Calculations with r2SCAN in the unnamed code give the band gap and density for the 10 crystals that contain oxygen in the table below. Unlike the other columns, the mean atomic mass needs no calculation of this kind, since the formula alone fixes it.

```
crystal            structure  band gap (eV)  mean atomic mass (u)  density (g/cm³)
Li2O            antifluorite            5.8                    10             2.08
Sr3TaIn3Si2O14          P321            3.6                    46             5.34
WMoPb2O8                 I-4            3.2                    69             7.58
La2HfPbO6                R-3            2.7                    76             7.79
Ba4CaO5                 I4/m            2.6                    67             5.63
Ta2NbPO10                 Pm            2.1                    46             5.90
Na6AgAuO4               Cmmm            2.1                    42             3.94
SnCO4                   C2/m            2.1                    32             4.09
ZrTi2Pb3O9            P4/mmm            2.0                    64             8.13
SrLiO2                P4/mmm            0.0                    32             3.97
```

In most of the table, the mean atomic mass grows with the density, so that a higher density tends to come with a higher mean atomic mass. ZrTi2Pb3O9 and WMoPb2O8 go against the tendency. Although the density of ZrTi2Pb3O9 is higher (8.13 g/cm³ versus 7.58 g/cm³), its mean atomic mass is lower than that of WMoPb2O8 (64 u versus 69 u).

Density is mean atomic mass over volume per atom. In WMoPb2O8 the atoms are heavier than in ZrTi2Pb3O9, but they are also spread out more, 15.010 Å³ versus 12.972 Å³ per atom, and that is what makes WMoPb2O8 the less dense crystal. The density is highest for ZrTi2Pb3O9, at 8.13 g/cm³, and lowest for Li2O, at 2.08 g/cm³. Averaged over the 3 crystals that contain lead, the density is 7.83 g/cm³, compared with 4.42 g/cm³ for the remaining crystals.